Below are mean nearest-neighbour distance, elastic constant C44 and Debye temperature for 15 crystals of four elements. The values come from PBEsol calculations run in the unnamed plane-wave code. Unlike the other columns, the mean atomic mass needs no calculation. The formula fixes it.

```
crystal             mean nearest-neighbour distance (Å)  C44 (GPa)  elastic Debye temperature (K)  mean atomic mass (u)
Ti2TaNbC4 (P4/mmm)                                 2.17        192                          778.9                    52
MgHfAl2O6 (R3)                                     1.91         99                          640.0                    35
ScHfTaO6 (P4_2nm)                                  2.01         96                          522.8                    56
Y2ScGaN4 (R3m)                                     2.29         85                          533.5                    44
Na2TaNbO6 (P4/mmm)                                 2.13         78                          641.0                    42
BaZr2PbO6 (Fm-3m)                                  2.25         75                          482.0                    62
Nb2CoNi2Si4 (P3m1)                                 2.35         73                          421.1                    53
LaAl2GaO6 (R3)                                     1.96         73                          604.5                    36
La2AlGaNi8 (P-6m2)                                 2.50         64                          376.1                    70
YAl2InN4 (P-42m)                                   2.00         63                          472.3                    39
AlGa2As2N (P3m1)                                   2.18         38                          351.6                    55
GaCuHg2S4 (I-4)                                    2.34         34                          234.2                    83
Zn3CdSe2S2 (R3m)                                   2.38         22                          271.5                    66
Cd4HgTe3Se2 (R3m)                                  2.71         12                          159.5                   119
KMnAgCl6 (P312)                                    2.41          6                          144.3                    46
```

778.9 K for Ti2TaNbC4 is the highest Debye temperature listed. The lowest is 144.3 K, for KMnAgCl6. The table shows a tendency: a higher Debye temperature goes mostly with a higher elastic constant C44.

Na2TaNbO6 and ScHfTaO6 go against this. Na2TaNbO6 has the higher Debye temperature (641.0 K against 522.8 K), yet its elastic constant C44 is lower: 78 GPa against 96 GPa. Mean Debye temperature: 647.6 K for the 3 crystals that contain tantalum, 390.9 K for the others.